# Crystals of space group P4/mmm that contain rhodium and their calculated longitudinal speed of sound, transverse speed of sound and shear modulus

For each of 11 crystals of space group P4/mmm that contain rhodium, the workflow calculated the longitudinal speed of sound, transverse speed of sound and shear modulus with PET-OMAD-S, using UPET. The results are collected in the following table.

| crystal | longitudinal speed of sound (km/s) | transverse speed of sound (km/s) | shear modulus (GPa) |
|---|---|---|---|
| CuRh | 5.34 | 2.551 | 72 |
| Al2RhIr | 5.68 | 3.131 | 107 |
| TaCo2Rh | 5.69 | 3.253 | 141 |
| AlRh2W | 5.71 | 3.206 | 129 |
| ZnAlRh2 | 5.82 | 3.196 | 97 |
| RhIr | 5.92 | 3.489 | 217 |
| TaNbRh6 | 5.92 | 3.377 | 149 |
| Al2NiRh | 6.12 | 3.173 | 72 |
| NbCo2Rh | 6.27 | 3.622 | 137 |
| Ti2Al2RhRu3 | 6.32 | 3.476 | 102 |
| Al2RhRu | 6.46 | 3.637 | 108 |

Of the crystals in the table, Al2RhRu has the highest longitudinal speed of sound, at 6.46 km/s, and CuRh the lowest longitudinal speed of sound, at 5.34 km/s. The two properties tend to move together: where the transverse speed of sound is higher, the longitudinal speed of sound is usually higher too. One exception is TaCo2Rh compared with Al2NiRh. Although the transverse speed of sound of TaCo2Rh is higher, at 3.253 km/s against 3.173 km/s, its longitudinal speed of sound of 5.69 km/s is lower than the 6.12 km/s of Al2NiRh.